Densities of states near the Fermi level: results for crystals that contain silicon

For 13 crystals that contain silicon, we calculated densities of states near the Fermi level with LAK in VASP. The results are in the table. The relaxed structures come from LDA. The mean atomic mass is not a calculated result. It follows from the formula.

| crystal | structure | DOS within 0.2 eV of the Fermi level (states/eV per atom) | mean atomic mass (u) |
|---|---|---|---|
| NiPt2RuSi2 | R-3m | 0.64 | 101.0 |
| Ni4SiGe3 | Pm | 0.26 | 60.1 |
| SiSnPb3 | R3m | 0.17 | 153.7 |
| NiPtSiGe | Pmn2_1 | 0.24 | 88.6 |
| Hf4Si3Ge | Cmmm | 0.37 | 108.9 |
| GaSiGeO6 | P2 | 0.87 | 29.6 |
| Zr2Ni2SiGe3 | Pm | 0.28 | 68.2 |
| PdPtSi2 | Pmn2_1 | 0.21 | 89.4 |
| ZrTiTa2Si4 | Pmm2 | 0.43 | 76.7 |
| LaPtSi | I4_1md | 0.55 | 120.7 |
| Si2GeSnC2 | P3m1 | 0.09 | 45.3 |
| NiPt2IrSi2 | R-3m | 0.56 | 116.2 |
| Ni2PdPtSi4 | Pm | 0.29 | 66.4 |

The highest density of states near the Fermi level is found for GaSiGeO6 (0.87 states/eV per atom), the lowest density of states near the Fermi level for Si2GeSnC2 (0.09 states/eV per atom). There is no clear trend between mean atomic mass and density of states near the Fermi level among these crystals.